**The density of states near the Fermi level and maximum shift of a host atom of point defects in crystals that contain niobium**

For 20 point defects in crystals that contain niobium, the following table gives the density of states near the Fermi level and maximum shift of a host atom as calculated with PBE+D3(BJ) in VASP.

| crystal | crystal structure | defect | DOS within 0.4 eV of the Fermi level (states/eV per atom) | max. shift of a host atom (Å) |
|---|---|---|---|---|
| HfNbS4 | P-3m1 | S vacancy (next to 3 Hf), cell of 23 atoms | 0.52 | 0.03 |
| NbTeSe | Cm | Se-on-Te antisite (site 1 of 3), cell of 27 atoms | 0.43 | 0.03 |
| NbWSe2S2 | P-6m2 | Nb-on-W antisite, cell of 24 atoms | 0.49 | 0.03 |
| TaNbMo2S8 | P-6m2 | H interstitial, cell of 37 atoms | 0.28 | 0.04 |
| NbWS4 | P-6m2 | S vacancy (next to 3 W), cell of 23 atoms | 0.42 | 0.04 |
| NbW2MoS8 | Pmm2 | S vacancy (next to 2 Mo and 1 W), cell of 23 atoms | 0.30 | 0.04 |
| NbMo2Se3S3 | P3m1 | S vacancy (site 1 of 3), cell of 35 atoms | 0.25 | 0.04 |
| NbAs2 | I4/mmm | Nb vacancy, cell of 26 atoms | 0.44 | 0.05 |
| ZrHfNbS6 | P3m1 | Zr-on-Nb antisite, cell of 36 atoms | 0.23 | 0.06 |
| NbMo3Se3S5 | P3m1 | Se vacancy (site 1 of 3), cell of 35 atoms | 0.25 | 0.07 |
| NbWSe3S | P3m1 | W vacancy, cell of 23 atoms | 0.70 | 0.12 |
| NbMoSe4 | P-6m2 | Se-on-Nb antisite, cell of 24 atoms | 0.25 | 0.14 |
| NbWSeS3 | P3m1 | Se-on-W antisite, cell of 24 atoms | 0.50 | 0.19 |
| TaNb3S8 | P2/m | Nb vacancy (site 3 of 3), cell of 23 atoms | 0.46 | 0.21 |
| Ta2NbTe4Se2 | Cm | Nb-on-Te antisite (site 2 of 4), cell of 27 atoms | 0.46 | 0.23 |
| NbS2 | CdI2 type | H interstitial, +1% biaxial strain in the (0001) plane, cell of 28 atoms | 0.37 | 0.41 |
| NbMoSe2S2 | P3m1 | Mo vacancy, cell of 23 atoms | 0.58 | 0.44 |
| NbVS4 | P-6m2 | S vacancy (next to 3 V), cell of 23 atoms | 0.60 | 0.61 |
| NbSnS4 | P-3m1 | Sn vacancy, cell of 23 atoms | 0.34 | 1.03 |
| ScNbSe2S2 | P3m1 | S interstitial, cell of 25 atoms | 0.35 | 1.17 |

We find no clear connection between the maximum shift of a host atom and the density of states near the Fermi level of these crystals.